## The change in volume per atom, distance to the site's neighbours and maximum gap near the Fermi level of point defects in crystals that contain oxygen

This table gives calculated values of the change in volume per atom, distance to the site's neighbours and maximum gap near the Fermi level for 16 point defects in crystals that contain oxygen, with every calculation done in VASP at the PBEsol level.

| crystal | crystal structure | defect | change in volume (%) | mean distance to neighbours (Å) | max. gap near the Fermi level (eV) |
|---|---|---|---|---|---|
| HfSnO4 | Cmmm | Sb-doped, +3% biaxial strain in the (001) plane, cell of 24 atoms | 0.631 | 2.132 | 1.297 |
| TiO2 | P4_2/mnm | F-doped, −1.2% biaxial strain in the (001) plane, cell of 24 atoms | 0.603 | 2.112 | 2.120 |
| SiO2 | P3_221 | 16.7% Ga | 3.433 | 1.822 | 5.028 |
| ZnIn4CdO8 | F-43m | Sn-doped, cell of 28 atoms | 0.928 | 2.119 | 0.855 |
| MgZn5O6 | Cm | Sn-doped, cell of 36 atoms | 2.374 | 2.237 | 1.166 |
| SrTiO3 | cubic perovskite | Rb-doped, cell of 40 atoms | 0.602 | 2.834 | 1.860 |
| In2O3 | Ia-3 | Cd-doped, cell of 40 atoms | 0.485 | 2.259 | 0.824 |
| Ba2TiPbO6 | Fm-3m | Sr-doped, cell of 30 atoms | -0.825 | 2.886 | 1.555 |
| MgO | rock salt | 6.25% Au | 3.552 | 2.264 | 1.491 |
| Y2TaNbO8 | C2 | 12.5% P | 6.146 | 1.924 | 0.687 |
| Mg2Zn3O5 | R3m | 11.1% Ga | 0.823 | 1.893 | 0.778 |
| W3MoO12 | P4 | F-doped, cell of 32 atoms | 2.623 | 2.034 | 0.290 |
| NaNO3 | R-3c | 12.5% Si | 2.480 | 1.573 | 2.982 |
| MgZn2CdO4 | Pm | B-doped, cell of 32 atoms | -3.464 | 1.527 | 0.850 |
| NaRhO2 | R-3m | 25% Ca | 1.619 | 2.360 | 1.113 |
| LiNbZnO4 | P4_122 | Ti-doped, cell of 28 atoms | -1.252 | 1.977 | 2.897 |

For these crystals, the change in volume per atom and the maximum gap near the Fermi level vary without any clear connection to each other. At 5.028 eV, the maximum gap near the Fermi level of SiO2 with 16.7% Ga is the largest in the table, whereas F-doped W3MoO12 has the smallest maximum gap near the Fermi level, with 0.290 eV.